Calculations with LDA in FLEUR gave densities of states near the Fermi level for 19 crystals that contain iridium, as tabulated below. All structures had been relaxed with PBEsol before these calculations. The mean atomic mass is not a calculated result. It follows from the formula.

| crystal | structure | DOS within 0.2 eV of the Fermi level (states/eV per atom) | mean atomic mass (u) |
|---|---|---|---|
| AgIr3 | Cmmm | 1.548 | 171 |
| NiIr5 | P-6m2 | 1.236 | 170 |
| AgIrW2 | Pmm2 | 0.656 | 167 |
| SrIr2 | cubic Laves | 1.014 | 157 |
| PdIr | R-3m | 1.323 | 149 |
| CuIrWMo | Pmm2 | 0.662 | 134 |
| CuIr | P4/mmm | 1.499 | 128 |
| Pd3Ir | P2_1/m | 1.549 | 128 |
| IrMo3 | Pmm2 | 1.034 | 120 |
| TaAlNiIr | P4mm | 0.547 | 115 |
| Al2Cd4AgIr | R3m | 0.370 | 100 |
| NiIrSi | Amm2 | 0.710 | 93 |
| LiGa2Ir | Heusler | 0.407 | 85 |
| Sc3Ir2RuP3 | Amm2 | 0.515 | 79 |
| TiIrSi2 | Pmc2_1 | 0.616 | 74 |
| Al3NiRhIr | P4mm | 0.424 | 72 |
| Ti4Cu3Ir | P4/mmm | 1.165 | 72 |
| Li2GaIr | F-43m | 0.284 | 69 |
| NaIrSi3 | I4mm | 0.362 | 60 |

The table shows a tendency for mean atomic mass to be higher where density of states near the Fermi level is higher. Compare Ti4Cu3Ir and TaAlNiIr: Ti4Cu3Ir has the higher density of states near the Fermi level (1.165 states/eV per atom, 0.547 states/eV per atom), yet its mean atomic mass of 72 u is lower than that of TaAlNiIr, 115 u.